Calculated change in volume per atom and density of states near the Fermi level of point defects in crystals that contain vanadium

The table below lists the change in volume per atom and density of states near the Fermi level of 7 point defects in crystals that contain vanadium. All values were calculated with PBEsol in the unnamed code.

```
crystal,crystal structure,defect,change in volume (%),DOS within 0.4 eV of the Fermi level (states/eV per atom)
V3Pt,Pm-3n,4.17% Hf,1.800,1.198
TiVMo2N4,P-3m1,25% O,1.197,0.545
VRu,CsCl type,"W-doped, cell of 32 atoms",0.980,1.373
VIr,P4/mmm,"Pt-doped, cell of 32 atoms",0.153,1.033
ZrV2,cubic Laves,25% Hf,-0.391,1.707
V3Ir,Pm-3n,"Co-doped, cell of 32 atoms",-0.949,0.859
V3Si,Pm-3n,"Fe-doped, cell of 32 atoms",-1.082,1.134
```

The change in volume per atom ranges from -1.082 % for Fe-doped V3Si to 1.800 % for V3Pt with 4.17% Hf. For the crystals listed, change in volume per atom and density of states near the Fermi level appear to be unrelated.